**Calculated density and mean nearest-neighbour distance of crystals that contain boron**

This report covers 6 crystals that contain boron. For each of them I calculated the density and mean nearest-neighbour distance with rVV10 in the unnamed code, and the table gives the values.

| crystal | density (g/cm³) | mean nearest-neighbour distance (Å) |
|---|---|---|
| Al4B4AsN7 (Pm) | 2.673 | 1.605 |
| InBN2 (Amm2) | 4.701 | 1.659 |
| BAs (P6_3/mmc) | 3.773 | 1.961 |
| In2B4Sb3N3 (P3m1) | 5.702 | 2.008 |
| AlB3Sb4 (C2/m) | 5.278 | 2.106 |
| AlB2Sb3 (P3m1) | 5.531 | 2.421 |

Among these results, Al4B4AsN7 has the lowest density (2.673 g/cm³) and In2B4Sb3N3 the highest density (5.702 g/cm³). As far as I can see, the density tends to follow the mean nearest-neighbour distance: where the mean nearest-neighbour distance is larger, the density is usually higher too. I note an exception in BAs compared with InBN2: its mean nearest-neighbour distance is larger (1.961 Å versus 1.659 Å), while its density is lower (3.773 g/cm³ versus 4.701 g/cm³). Among the crystals that contain antimony, 3 in all, the density averages 5.504 g/cm³, against 3.716 g/cm³ for the others.